Crystals of three elements: calculated product of resistivity and mean free path, density and volume per atom

Calculations with PBEsol in GPAW were carried out for 13 crystals of three elements, and the resulting product of resistivity and mean free path, density and volume per atom are collected below.

```
crystal	structure	resistivity × mean free path (×10⁻¹⁶ Ω m²)	density (g/cm³)	volume per atom (Å³)
Cu2PtRh	P4mm	7.158	13.59	13.0
PdPtGe	I-4m2	11.255	12.71	16.3
AgAu2Sn	P-6m2	9.699	12.15	21.2
AlWMo	I4mm	9.530	11.09	15.3
TaVC2	R-3m	9.341	10.68	9.9
AlCu2Ag	P4mm	8.335	8.03	13.5
TaSiC2	P-4m2	10.674	7.89	12.3
SrNiGe3	I4mm	15.610	6.49	18.6
LaCu2Si2	I4/mmm	15.180	6.41	16.7
TiNbC	R3m	9.970	6.35	13.3
LiTiSe2	P-3m1	15.363	4.97	17.8
ZrTiSi4	F222	12.421	4.61	15.1
CaAl2Si2	P-3m1	51.016	2.41	20.7
```

The product of resistivity and mean free path is largest for CaAl2Si2, with 51.016 ×10⁻¹⁶ Ω m², and smallest for Cu2PtRh, with 7.158 ×10⁻¹⁶ Ω m². Crystals with a higher density tend to have a smaller product of resistivity and mean free path, though not without exceptions. One departure from this is found for PdPtGe compared with AlCu2Ag. The density is higher for PdPtGe (12.71 g/cm³ against 8.03 g/cm³), but the product of resistivity and mean free path is larger (11.255 ×10⁻¹⁶ Ω m² against 8.335 ×10⁻¹⁶ Ω m²). The 4 crystals that contain silicon have a mean product of resistivity and mean free path of 22.323 ×10⁻¹⁶ Ω m², the others one of 10.696 ×10⁻¹⁶ Ω m².